The table below lists the longitudinal speed of sound, Poisson's ratio and shear modulus of 14 crystals of space group Immm, all calculated with PET-OMat-S in UPET 0.3.1.

| crystal | longitudinal speed of sound (km/s) | Poisson's ratio | shear modulus (GPa) |
|---|---|---|---|
| Ti3CN2 | 9.750 | 0.22 | 179 |
| Zr3CN2 | 7.867 | 0.24 | 149 |
| Nb3CN2 | 7.742 | 0.28 | 144 |
| HfV2C3 | 7.398 | 0.26 | 154 |
| NbW3Si8 | 6.877 | 0.20 | 152 |
| Hf2TiV2N5 | 6.706 | 0.26 | 135 |
| Zr3Hf2N5 | 6.545 | 0.27 | 131 |
| Al6Co | 6.351 | 0.34 | 35 |
| AlRu3 | 6.301 | 0.30 | 115 |
| Co2NiPd2Si10 | 5.954 | 0.39 | 32 |
| Fe3Co | 5.870 | 0.27 | 88 |
| Hf3CN2 | 5.870 | 0.24 | 158 |
| AlCo2Ir | 5.201 | 0.31 | 83 |
| NiAg2 | 3.973 | 0.37 | 32 |

The Poisson's ratio and the shear modulus pull in opposite directions. A higher Poisson's ratio usually means a lower shear modulus. Not every crystal fits, though. HfV2C3 has a Poisson's ratio of 0.26 against 0.24 for Zr3CN2, but its shear modulus, at 154 GPa, is higher than the 149 GPa of Zr3CN2. The highest Poisson's ratio belongs to Co2NiPd2Si10 and the lowest Poisson's ratio to NbW3Si8, with 0.39 and 0.20 respectively.